Crystals of two elements: minimum direct gaps

The entries in the table are the minimum direct gaps of 15 crystals of two elements, computed with rSCAN in VASP 6.6.1. The atomic positions and cell shapes had already been relaxed with r2SCAN before the present calculations. Unlike the other columns, the mean atomic mass needs no calculation. It is fixed by the formula alone.

| crystal | mean atomic mass (u) | minimum direct gap (eV) |
|---|---|---|
| Si3Sn (Fmm2) | 50.7 | 0.474 |
| SiGe (Pmm2) | 50.4 | 0.820 |
| RhP2 (P2_1/c) | 55.0 | 0.830 |
| Y2O3 (P4_2/mcm) | 45.2 | 0.872 |
| Sr3P4 (Fdd2) | 55.3 | 1.246 |
| FeS2 (Pnnm) | 40.0 | 1.651 |
| ZnS (wurtzite) | 48.7 | 2.768 |
| MgSe (zinc blende) | 51.6 | 3.277 |
| Nb2O5 (Pmmn) | 38.0 | 3.303 |
| Y2O3 (Pccn) | 45.2 | 3.640 |
| SrH2 (Pnma) | 29.9 | 4.284 |
| ZrO2 (I4_1/amd) | 41.1 | 4.664 |
| BeSe (zinc blende) | 44.0 | 4.984 |
| CaCl2 (Pnnm) | 37.0 | 6.023 |
| SrF2 (fluorite) | 41.9 | 7.627 |

If the crystals are compared in pairs, the one with the higher mean atomic mass mostly has the smaller minimum direct gap. MgSe and Y2O3 (P4_2/mcm) show that the rule can fail. The mean atomic mass is higher for MgSe (51.6 u) than for Y2O3 (P4_2/mcm) (45.2 u), whereas the minimum direct gap is larger for MgSe (3.277 eV) than for Y2O3 (P4_2/mcm) (0.872 eV). A further exception is found for Y2O3 (Pccn) and FeS2. The mean atomic mass of Y2O3 (Pccn) is higher (45.2 u against 40.0 u), yet its minimum direct gap is larger (3.640 eV against 1.651 eV). ZrO2 and SrF2 have nearly the same mean atomic mass (41.1 u and 41.9 u), but clearly different values of minimum direct gap, 4.664 eV and 7.627 eV. The largest minimum direct gap in the table belongs to SrF2 (7.627 eV), the smallest to Si3Sn (0.474 eV).